Results for crystals of space group Pna2_1 that contain nitrogen: lattice parameter b, formation energy and lattice parameter a

The values below were calculated, not measured. They cover lattice parameter b, formation energy and lattice parameter a for 9 crystals of space group Pna2_1 that contain nitrogen and were obtained with PET-OMat-S in UPET.

\begin{tabular}{lrrr}
\hline
crystal & b (Å) & formation energy (eV/atom) & a (Å) \\
\hline
CdGeN2 & 6.96 & -0.02 & 5.684 \\
ZnSnN2 & 6.81 & -0.02 & 5.909 \\
ScAlN2 & 6.80 & -1.56 & 5.795 \\
InAlN2 & 6.70 & -0.70 & 5.761 \\
MgGeN2 & 6.66 & -0.63 & 5.554 \\
MgSiN2 & 6.50 & -1.23 & 5.314 \\
ZnGeN2 & 6.49 & -0.25 & 5.509 \\
ZnSiN2 & 6.32 & -0.84 & 5.281 \\
BeSiN2 & 5.78 & -1.29 & 5.005 \\
\hline
\end{tabular}

In most pairs of crystals, the one with the larger lattice parameter a also had the larger lattice parameter b. Against this tendency, ScAlN2 had a larger lattice parameter a than CdGeN2 (5.795 Å and 5.684 Å) but a smaller lattice parameter b (6.80 Å and 6.96 Å).